# Calculated Poisson's ratio, longitudinal speed of sound, Young's modulus and density for crystals that contain calcium

For 7 crystals that contain calcium, we calculated the Poisson's ratio, longitudinal speed of sound, Young's modulus and density with MACE-MPA-0+D3(BJ), using MACE 0.3.16. The results are given below.

| crystal | structure | Poisson's ratio | longitudinal speed of sound (km/s) | Young's modulus (GPa) | density (g/cm³) |
|---|---|---|---|---|---|
| CaHgO2 | R-3m | 0.4075 | 3.758 | 40 | 6.5 |
| CaZn3O4 | Pmm2 | 0.3909 | 5.570 | 73 | 4.7 |
| SrCaO4 | C2/m | 0.3451 | 5.897 | 84 | 3.8 |
| Ca3Ag3AsP2 | P-6 | 0.2645 | 4.988 | 109 | 5.4 |
| Ca3SiO | Pm-3m | 0.2201 | 6.957 | 111 | 2.6 |
| SrCaO2 | R-3m | 0.2256 | 6.700 | 168 | 4.3 |
| Ca2TiPtO6 | C2/m | 0.2910 | 6.756 | 214 | 6.2 |

Where the Poisson's ratio is higher, the Young's modulus is usually lower. The trend does not hold for Ca2TiPtO6 and Ca3SiO. Although the Poisson's ratio of Ca2TiPtO6 is higher (0.2910 compared with 0.2201), its Young's modulus is higher, at 214 GPa against 111 GPa. CaHgO2 has the highest Poisson's ratio in the table, and Ca3SiO has the lowest Poisson's ratio.